## Calculated mean nearest-neighbour distance, density and Poisson's ratio for crystals of space group Imm2

For 9 crystals of space group Imm2, mean nearest-neighbour distance, density and Poisson's ratio were calculated with PET-MAD-S 1.6, using UPET 0.3.1. The table gives the results. The formula alone gives the mean atomic mass. It is not an output of the calculations.

\begin{tabular}{lrrrr}
\hline
crystal & mean nearest-neighbour distance (Å) & density (g/cm³) & mean atomic mass (u) & Poisson's ratio \\
\hline
In3SbAsP & 2.6457 & 5.367 & 95 & 0.298 \\
GaInBSb3 & 2.5328 & 5.815 & 93 & 0.275 \\
PtReTe2S2 & 2.4680 & 8.128 & 117 & 0.352 \\
GaIn2P3 & 2.4281 & 4.566 & 65 & 0.273 \\
Zr3HfNbC3N2 & 2.2692 & 8.235 & 61 & 0.225 \\
Be4HgSe4S & 2.2560 & 5.184 & 58 & 0.257 \\
TaNbN2 & 2.2166 & 11.584 & 75 & 0.193 \\
Ga3AsPN & 2.2119 & 5.158 & 55 & 0.252 \\
Si4SnC & 2.2046 & 3.661 & 41 & 0.257 \\
\hline
\end{tabular}

The mean nearest-neighbour distance ranges from 2.2046 Å for Si4SnC to 2.6457 Å for In3SbAsP. Mostly, the mean nearest-neighbour distance is larger in crystals whose mean atomic mass is higher. Against the trend, TaNbN2 has a higher mean atomic mass than Zr3HfNbC3N2, 75 u against 61 u, and a mean nearest-neighbour distance that is smaller, 2.2166 Å against 2.2692 Å.

These results say nothing about whether each crystal can be made. A few exist only on paper.